Crystals of four elements: density of states near the Fermi level, net spin moment per atom and maximum atomic orbital moment

This table holds density of states near the Fermi level, net spin moment per atom and maximum atomic orbital moment for 15 crystals of four elements. The values come from r2SCAN+SOC calculations in VASP 6.6.1. Structure relaxation was done separately, with r2SCAN. Unlike the other columns, the mean atomic mass follows directly from the formula.

| crystal | structure | DOS within 0.2 eV of the Fermi level (states/eV per atom) | mean atomic mass (u) | net moment per atom (μB) | max. orbital moment of an atom (μB) |
|---|---|---|---|---|---|
| Sr2LiRuO6 | I4/m | 0.4 | 37.92 | 0.10 | 0.075 |
| Ca2LiRuO6 | I4/m | 0.3 | 28.42 | 0.10 | 0.082 |
| LaTiAl2O6 | P4/mmm | 0.1 | 33.67 | 0.10 | 0.020 |
| V2CoNi2Si4 | P3m1 | 0.4 | 43.39 | 0.17 | 0.016 |
| Sr2CaRuO6 | I4/m | 0.3 | 41.24 | 0.20 | 0.030 |
| Ba2WMoO6 | Fm-3m | 0.2 | 65.04 | 0.20 | 0.070 |
| SrCaRu2O6 | P4/mmm | 0.2 | 42.58 | 0.42 | 0.009 |
| Sr2TaFeO6 | P4/mmm | 0.1 | 50.80 | 0.47 | 0.032 |
| Ba2TaFeO6 | P4/mmm | 0.2 | 60.74 | 0.47 | 0.035 |
| TaFePb2O6 | P4/mmm | 0.1 | 74.72 | 0.48 | 0.027 |
| Mn2AlCo4Ge | P4/mmm | 0.4 | 55.65 | 1.14 | 0.015 |
| MnCoIrGe | F-43m | 0.3 | 94.68 | 1.25 | 0.045 |
| MnCoRhGe | F-43m | 0.3 | 72.35 | 1.26 | 0.033 |
| MnCoPtGe | F-43m | 0.2 | 95.40 | 1.49 | 0.039 |
| MnCoAuGe | F-43m | 0.4 | 95.87 | 1.55 | 0.052 |

Mean net spin moment per atom: 1.34 μB for the 5 crystals that contain germanium, 0.27 μB for the rest. As a rule, a higher mean atomic mass goes with a larger net spin moment per atom in this table. One exception: Ba2WMoO6 has a higher mean atomic mass than Sr2TaFeO6 (65.04 u against 50.80 u), while its net spin moment per atom is smaller (0.20 μB against 0.47 μB).